**Table of mean nearest-neighbour distance, surface energy and density of states near the Fermi level for films with (100) faces**

Below are 10 films with (100) faces with their mean nearest-neighbour distance, surface energy and density of states near the Fermi level. All values are calculated, with PBEsol in GPAW 26.7.0.

```json
[
  {"crystal": "InAg(100)", "crystal structure": "C2/m", "film": "7.2 Å", "mean nearest-neighbour distance (Å)": 2.90, "surface energy (J/m²)": 0.6, "DOS within 0.2 eV of the Fermi level (states/eV per atom)": 0.350},
  {"crystal": "AlGa(100)", "crystal structure": "Cmmm", "film": "6.1 Å", "mean nearest-neighbour distance (Å)": 2.83, "surface energy (J/m²)": 0.8, "DOS within 0.2 eV of the Fermi level (states/eV per atom)": 0.467},
  {"crystal": "GaSb(100)", "crystal structure": "I-4m2", "film": "13.6 Å", "mean nearest-neighbour distance (Å)": 2.79, "surface energy (J/m²)": 0.5, "DOS within 0.2 eV of the Fermi level (states/eV per atom)": 0.439},
  {"crystal": "SrPd2As2(100)", "crystal structure": "I4/mmm", "film": "4.4 Å", "mean nearest-neighbour distance (Å)": 2.55, "surface energy (J/m²)": 0.8, "DOS within 0.2 eV of the Fermi level (states/eV per atom)": 0.420},
  {"crystal": "TiSe(100)", "crystal structure": "Pnma", "film": "6.4 Å", "mean nearest-neighbour distance (Å)": 2.49, "surface energy (J/m²)": 1.4, "DOS within 0.2 eV of the Fermi level (states/eV per atom)": 0.905},
  {"crystal": "ZrVP(100)", "crystal structure": "Pnma", "film": "6.6 Å", "mean nearest-neighbour distance (Å)": 2.47, "surface energy (J/m²)": 2.6, "DOS within 0.2 eV of the Fermi level (states/eV per atom)": 0.757},
  {"crystal": "Al3Cu4(100)", "crystal structure": "C2/m", "film": "4.2 Å", "mean nearest-neighbour distance (Å)": 2.46, "surface energy (J/m²)": 1.5, "DOS within 0.2 eV of the Fermi level (states/eV per atom)": 0.403},
  {"crystal": "W2Mo5(100)", "crystal structure": "C2/m", "film": "4.7 Å", "mean nearest-neighbour distance (Å)": 2.45, "surface energy (J/m²)": 3.7, "DOS within 0.2 eV of the Fermi level (states/eV per atom)": 1.137},
  {"crystal": "YCo2Ge2(100)", "crystal structure": "I4/mmm", "film": "3.9 Å", "mean nearest-neighbour distance (Å)": 2.39, "surface energy (J/m²)": 1.8, "DOS within 0.2 eV of the Fermi level (states/eV per atom)": 0.936},
  {"crystal": "MnAs(100)", "crystal structure": "Pnma", "film": "10.8 Å", "mean nearest-neighbour distance (Å)": 2.39, "surface energy (J/m²)": 2.1, "DOS within 0.2 eV of the Fermi level (states/eV per atom)": 0.565}
]
```

I would point to Al3Cu4(100) and W2Mo5(100), whose mean nearest-neighbour distance is 2.46 Å and 2.45 Å, nearly the same, while the surface energy is 1.5 J/m² for Al3Cu4(100) and 3.7 J/m² for W2Mo5(100). As a rule, the surface energy falls as the mean nearest-neighbour distance rises in this table, though not in every case. I note ZrVP(100) and YCo2Ge2(100) as one departure from the rule. The mean nearest-neighbour distance of ZrVP(100) (2.47 Å) is larger than that of YCo2Ge2(100) (2.39 Å), and still its surface energy, 2.6 J/m², is higher than 1.8 J/m².